Calculated elastic constant C13, shear modulus and minimum optical phonon frequency of crystals of space group P-6m2

For 9 crystals of space group P-6m2, the elastic constant C13, shear modulus and minimum optical phonon frequency were computed with PET-OMat-S in UPET, and the results appear in the table.

```
crystal	C13 (GPa)	shear modulus (GPa)	min. optical phonon at Γ (cm⁻¹)
ZrHfAl3C4	88.0	145	57.7
Ni2CuPt	125.8	73	67.9
Ni7Si4	111.2	59	62.4
Cu6PtIr	115.1	54	76.0
Co2SbP	120.9	49	128.4
Co7Sn4	65.8	44	-44.9
CoCuSn2	72.5	32	72.4
Mg2In3Ag3	45.9	14	48.3
InAg9Sn2	46.4	12	10.3
```

The shear modulus ranged from 12 GPa for InAg9Sn2 to 145 GPa for ZrHfAl3C4. The elastic constant C13 and the shear modulus tended to go up together in this table.

A counterexample came from Co2SbP and ZrHfAl3C4: with 120.9 GPa the elastic constant C13 of Co2SbP was higher than the 88.0 GPa of ZrHfAl3C4, but its shear modulus of 49 GPa was lower than 145 GPa. The 3 crystals that contain tin had a mean shear modulus of 29 GPa, the rest one of 66 GPa.

Where the table listed a negative phonon frequency, it was recording an imaginary one. Any imaginary frequency meant that the structure, as arranged here, was not stable.